### Computed density, mean nearest-neighbour distance and band gap for crystals that contain oxygen

Below are calculated values for 16 crystals that contain oxygen. The table gives the density, mean nearest-neighbour distance and band gap, computed with PBE+U in SIESTA 5.4.2. Unlike the other columns, the mean atomic mass was not calculated. It is taken from the formula.

```
crystal      structure  mean atomic mass (u)  density (g/cm³)  mean nearest-neighbour distance (Å)  band gap (eV)
Ti2SnPb3O9      P4/mmm                  65.3            8.203                               2.1608            2.1
Zr2SnPb3O9        Amm2                  71.1            7.938                               2.1450            2.6
ZrHfTiPb3O9       P3m1                  72.2            8.459                               2.1305            2.8
YTaO4            P-4m2                  55.6            7.920                               2.1074            2.3
K2TaNbO6           R3m                  44.8            5.646                               2.1069            2.1
Ag2O             Pn-3m                  77.2            6.804                               2.0941            0.0
Nb2Pb3O8            C2                  72.0            7.046                               2.0090            2.9
Li2TaNbO6          R-3                  38.4            5.836                               2.0045            2.7
TiRuO3              Cc                  39.4            6.165                               1.9909            0.8
HfGeO4            Cmmm                  52.5            7.616                               1.9750            1.2
ZrGeO4           I-4m2                  38.0            4.816                               1.9746            2.5
V2Pb3O8             C2                  65.5            6.811                               1.9131            3.1
Cu2O             Pn-3m                  47.7            5.821                               1.8784            0.6
Si2GeSnO8         Immm                  31.3            5.326                               1.8507            1.6
TiO2            P3_221                  26.6            2.141                               1.8384            3.5
ZrSiO4           F-43m                  30.6            2.119                               1.6978            5.3
```

The mean nearest-neighbour distance ranges from 1.6978 Å for ZrSiO4 to 2.1608 Å for Ti2SnPb3O9. The mean nearest-neighbour distance and the density tend to rise together. A larger mean nearest-neighbour distance usually comes with a higher density. K2TaNbO6 and HfGeO4 break the tendency. With 2.1069 Å, K2TaNbO6 has a larger mean nearest-neighbour distance than HfGeO4, which has 1.9750 Å. Yet the density of K2TaNbO6, 5.646 g/cm³, is lower than that of HfGeO4, 7.616 g/cm³. With almost equal mean nearest-neighbour distances (1.8507 Å and 1.8384 Å), Si2GeSnO8 and TiO2 still differ clearly in density: 5.326 g/cm³ against 2.141 g/cm³.